For this screening we calculated the volume per atom and maximum atomic spin moment of 17 crystals that contain tin using PBEsol as implemented in VASP, and the results are collected in the table.

| crystal | volume per atom (Å³) | max. spin moment of an atom (μB) |
|---|---|---|
| Sr2RuSnO6 (C2/m) | 12.68 | 1.4 |
| BaCr2SnO6 (P4/mmm) | 11.33 | 2.0 |
| Mn4Sn2CN (P-3m1) | 12.14 | 2.0 |
| SmAuSn (P6_3mc) | 23.99 | 5.4 |
| Co7Ag2Sn3 (P3m1) | 13.85 | 1.6 |
| CuSi2SnO6 (C2/c) | 12.78 | 0.6 |
| CoCuAu4Sn2 (I4mm) | 16.90 | 1.3 |
| La2MnSnO6 (C2/m) | 13.27 | 4.3 |
| Mn2FeSn (Ama2) | 13.14 | 1.8 |
| GaCoSn (I4mm) | 16.80 | 0.4 |
| Ti2Sn2Pb3C3 (P3m1) | 20.38 | 1.2 |
| CdCu2SnO4 (P-3m1) | 14.47 | 0.2 |
| Ta3Mn3Sn2 (P-6m2) | 16.19 | 1.8 |
| HfRuSn2O6 (P4/mmm) | 12.82 | 0.7 |
| GdAuSn (half-Heusler) | 24.88 | 6.8 |
| VMoSn2O8 (Imm2) | 11.38 | 1.5 |
| Mn3Sn (I4/mmm) | 13.63 | 3.1 |

Sorting by volume per atom leaves the maximum atomic spin moment without a clear pattern. At the top of the range, the maximum atomic spin moment of GdAuSn is largest, at 6.8 μB. At the bottom sits CdCu2SnO4, with 0.2 μB.